## Crystals that contain ruthenium: calculated maximum atomic spin moments

For 11 crystals that contain ruthenium, the maximum atomic spin moments were calculated in Quantum ESPRESSO at the r2SCAN level and are listed below. The crystal structures had been relaxed with PBE before these calculations. The column for mean atomic mass follows from each formula and is not an output of the calculations.

\begin{tabular}{lrr}
\hline
crystal & max. spin moment of an atom (μB) & mean atomic mass (u) \\
\hline
CoNiPtRu (Pmmm) & 2.2 & 103 \\
Co2Ru4WMo (P-6m2) & 2.0 & 100 \\
CoNiPdRu (Pmmm) & 2.3 & 81 \\
CoRu (R-3m) & 2.1 & 80 \\
CoRu (CsCl type) & 2.3 & 80 \\
MnCoNiRu (Pmmm) & 3.5 & 68 \\
Ba2TaRuO6 (Fm-3m) & 0.6 & 65 \\
Sr2HfRuO6 (P4/mbm) & 1.2 & 55 \\
Sr2HfRuO6 (I4/m) & 1.2 & 55 \\
Ba2TiRuO6 (Fm-3m) & 1.2 & 52 \\
RuH3 (R-3c) & 0.5 & 26 \\
\hline
\end{tabular}

Crystals with a larger maximum atomic spin moment mostly have a higher mean atomic mass as well, though not in every case. Against the tendency, MnCoNiRu shows a larger maximum atomic spin moment than Co2Ru4WMo (3.5 μB vs. 2.0 μB), while its mean atomic mass is lower (68 u vs. 100 u). Ba2TiRuO6 and Ba2TaRuO6 form a further exception. Ba2TiRuO6 has the larger maximum atomic spin moment (1.2 μB against 0.6 μB), yet its mean atomic mass (52 u) is lower than that of Ba2TaRuO6 (65 u). Maximum atomic spin moment ranges from 0.5 μB for RuH3 up to 3.5 μB for MnCoNiRu.